This table covers 11 crystals of space group Amm2. For each it gives estimated Vickers hardness, bulk modulus and Poisson's ratio, as calculated with PBEsol using VASP 6.6.1.

```
crystal       estimated Vickers hardness (GPa)  bulk modulus (GPa)  Poisson's ratio
AlGaIn2Sb4                                 3.5               46.34             0.29
GaIn3Sb2P2                                 4.0               54.42             0.29
In4As3P                                    4.1               58.12             0.30
Al2In2SbAs2P                               4.6               60.76             0.29
Al3GaSb2As2                                5.1               60.99             0.27
Al3GaSbAs3                                 5.4               64.49             0.27
Al3BSb2As2                                 5.7               67.48             0.27
Si5GeSn2                                   6.7               73.11             0.25
Al4P3N                                     7.5               97.60             0.28
AlB3Sb4                                    7.9               82.84             0.24
AlB3As4                                   12.1              110.67             0.21
```

Of these crystals, In4As3P has the highest Poisson's ratio, at 0.30. AlB3As4 has the lowest Poisson's ratio, at 0.21. Crystals with a higher Poisson's ratio mostly have a lower estimated Vickers hardness.

One exception is In4As3P against AlGaIn2Sb4. In4As3P has the higher Poisson's ratio (0.30 against 0.29), but its estimated Vickers hardness is higher: 4.1 GPa against 3.5 GPa. The table can be split by whether the crystals contain boron. The 3 that do have a mean Poisson's ratio of 0.24. The others have a mean of 0.28.